The values in the table come from r2SCAN calculations in the unnamed plane-wave code and give the surface energy and minimum direct gap of 20 films with (11-20) faces.

```
crystal             crystal structure    film  surface energy (J/m²)  minimum direct gap (eV)
Mg2Zn2SeS3(11-20)                P3m1   9.9 Å                   0.54                     3.03
CaSnO3(11-20)                     R-3   8.3 Å                   1.33                     2.70
ScInS2(11-20)                P6_3/mmc   3.7 Å                   0.46                     2.39
MgZn2Cd2Te5(11-20)                R3m   6.7 Å                   0.31                     2.21
CdS(11-20)                   wurtzite  12.6 Å                   0.43                     2.09
GaIn2As3(11-20)                  P3m1   4.3 Å                   0.46                     2.05
Al3InN4(11-20)                   P3m1   6.4 Å                   1.86                     1.82
Mg2CdHgTe4(11-20)                P3m1  11.4 Å                   0.26                     1.76
MgCd2O3(11-20)                   P3m1   5.2 Å                   1.01                     1.65
MgHgTe2(11-20)                    R3m   6.9 Å                   0.28                     1.61
ScInN2(11-20)                    P3m1   5.3 Å                   1.66                     1.43
Al2PN(11-20)                     P3m1  10.5 Å                   0.26                     1.39
Cd2Hg2Te3Se(11-20)                R3m   9.3 Å                   0.19                     1.25
SnPbSe2(11-20)                   R-3m   8.7 Å                   0.22                     1.22
Y2GaInN4(11-20)                  R-3m   6.7 Å                   1.62                     0.97
SrCdSnH2(11-20)                  P3m1   7.1 Å                   0.55                     0.89
In5P3N2(11-20)                    R3m   5.8 Å                   0.69                     0.84
Al3As2P(11-20)                   P3m1   6.0 Å                   0.96                     0.77
GaInSbAs(11-20)                   R3m   6.5 Å                   0.44                     0.61
ZnSnSbAs(11-20)                   R3m  10.6 Å                   0.54                     0.48
```

The minimum direct gap is largest for Mg2Zn2SeS3(11-20), at 3.03 eV, and smallest for ZnSnSbAs(11-20), at 0.48 eV. The table shows no clear relation between the minimum direct gap and the surface energy. The 3 crystals that contain sulfur have a mean minimum direct gap of 2.50 eV, the others a mean of 1.39 eV.